### Exercise: density of states near the Fermi level and net spin moment per atom for a set of films with (110) faces

The density of states near the Fermi level and net spin moment per atom of 12 films with (110) faces appear in the table that follows. They come from calculations with LDA, carried out in FLEUR. The crystal structures had been relaxed beforehand with PBEsol.

| crystal | crystal structure | film | DOS within 0.2 eV of the Fermi level (states/eV per atom) | net moment per atom (μB) |
|---|---|---|---|---|
| NiRh2(110) | – | 8 Å, Ni at the surface | 1.9 | 0.28 |
| CoNiPt2(110) | – | 8 Å, Ni at the surface | 1.4 | 0.75 |
| MnCoPt2(110) | – | 8 Å, Mn at the surface | 1.3 | 1.57 |
| MnCo(110) | CsCl type | 9.9 Å | 1.3 | 1.87 |
| NiAu2(110) | – | 9 Å, Ni at the surface | 1.2 | 0.17 |
| Fe(110) | – | 14 Å, Fe at the surface | 1.1 | 2.14 |
| FePt(110) | P4/mmm | 5.7 Å | 1.1 | 1.67 |
| AlCoAgIr(110) | – | 8 Å, Ag at the surface | 1.1 | 0.19 |
| CoPt2Mo(110) | – | 8 Å, Mo at the surface | 1.1 | 0.18 |
| MnFePt2(110) | – | 8 Å, Mn at the surface | 1.0 | 1.84 |
| VNi2RuSi4(110) | – | 8 Å, V at the surface | 0.6 | 0.17 |
| GdYN2(110) | P4/mmm | 9.8 Å | 0.0 | 1.75 |

Of the crystals listed, 3 contain iron. Their mean net spin moment per atom is 1.88 μB, against 0.77 μB for the others. Knowing the density of states near the Fermi level of a crystal in this table tells us little about its net spin moment per atom.